# Minimum direct gaps of crystals that contain tin, computed values

For 8 crystals that contain tin, the minimum direct gaps given here were obtained from optB86b-vdW calculations carried out with VASP 6.6.1. The geometries were taken from an earlier relaxation with r2SCAN+rVV10. Unlike the other columns, the mean atomic mass is derived from the formula rather than calculated.

```
crystal           minimum direct gap (eV)  mean atomic mass (u)
Ca2GeSnF8 (P4mm)                      3.8                    35
Sr2GeSnF8 (P4mm)                      3.8                    43
GeSnS3 (P2_1/c)                       1.6                    58
GeSnPb2F8 (P4mm)                      3.6                    63
Ge7SnSe8 (Cm)                         0.8                    79
PtSn2Se3S3 (Cm)                       1.2                    85
Sn2TeSe (P2_1/m)                      0.6                   111
SnBiSbTe4 (R-3m)                      0.4                   137
```

The minimum direct gap and the mean atomic mass tend to move in opposite directions: where the minimum direct gap is larger, the mean atomic mass is mostly lower. This is not without exceptions. GeSnPb2F8, whose minimum direct gap of 3.6 eV is larger than that of GeSnS3 (1.6 eV), has a mean atomic mass of 63 u, which is higher than the 58 u of GeSnS3. The 3 crystals that contain fluorine have a mean minimum direct gap of 3.7 eV, while the remaining ones average 0.9 eV.